Table of work function and density of states near the Fermi level for films that contain molybdenum

For 10 films that contain molybdenum we computed the work function and density of states near the Fermi level with optB88-vdW in SIESTA, and the results are collected in the table. Before these calculations, the structures had already been relaxed with PBE.

```
crystal         crystal structure                     film  work function (eV)  DOS within 0.2 eV of the Fermi level (states/eV per atom)
W5Mo2(001)                   C2/m                   15.8 Å                3.54                                                      0.690
Ti3Ni2Mo5(010)                  –  12 Å, Ni at the surface                4.02                                                      1.347
TiMo(010)                       –  12 Å, Ti at the surface                4.19                                                      1.223
MoSiGe(100)                  Cmmm                    9.3 Å                4.28                                                      0.562
Ti3Al2Mo5(010)                  –  12 Å, Al at the surface                4.36                                                      0.962
Ti3Ta2Mo5(010)                  –  12 Å, Ta at the surface                4.49                                                      1.101
WMo(010)                     Cmmm                   18.0 Å                4.51                                                      0.682
WMoSi4(100)                  C2/m                   15.7 Å                4.55                                                      0.281
MoO2(100)                P4_2/mnm                   11.7 Å                4.92                                                      0.593
NiMoP2(10-10)            P6_3/mmc                   14.5 Å                4.94                                                      0.449
```

In the density of states near the Fermi level column the two ends are Ti3Ni2Mo5(010) and WMoSi4(100): Ti3Ni2Mo5(010) has the highest density of states near the Fermi level with 1.347 states/eV per atom, and WMoSi4(100) the lowest density of states near the Fermi level with 0.281 states/eV per atom. Crystals with a larger work function tend to have a lower density of states near the Fermi level, though this is not a strict rule. An example that breaks the trend is TiMo(010), which has a larger work function than W5Mo2(001) (4.19 eV and 3.54 eV) but a density of states near the Fermi level that is higher (1.223 states/eV per atom and 0.690 states/eV per atom). Of the crystals in the table, 4 contain titanium. Their mean density of states near the Fermi level is 1.158 states/eV per atom, while the others have a mean of 0.543 states/eV per atom.